For this report I calculated the shear modulus, maximum atomic spin moment and volume per atom of 8 crystals of space group Fm-3m with r2SCAN, using VASP 6.6.1, and the results are collected in the table.

```
crystal    shear modulus (GPa)  max. spin moment of an atom (μB)  volume per atom (Å³)
MnNi6Sn                   85.5                               3.7                  12.0
Ba2AlOsO6                102.1                               2.0                  12.4
Ba2CoWO6                  43.4                               2.7                  13.2
Sr2FeBiO6                 76.9                               4.0                  13.4
Ba2MnTeO6                 69.2                               4.5                  13.9
Cs2MnF6                    7.8                               2.8                  19.7
K2ReBr6                    7.9                               2.5                  31.7
K2ReI6                     5.7                               2.5                  40.9
```

Of all the crystals in the table, Ba2AlOsO6 has the highest shear modulus (102.1 GPa) and K2ReI6 the lowest (5.7 GPa). As far as I can see, the shear modulus tends to be lower where the volume per atom is larger, with some exceptions.

An example that breaks the pattern is Ba2AlOsO6 compared with MnNi6Sn. Its volume per atom (12.4 Å³) is larger than that of MnNi6Sn (12.0 Å³), and still its shear modulus (102.1 GPa) is higher than the 85.5 GPa of MnNi6Sn. If I only take the 4 crystals that contain oxygen, the mean shear modulus is 72.9 GPa. The other crystals give a mean of 26.7 GPa.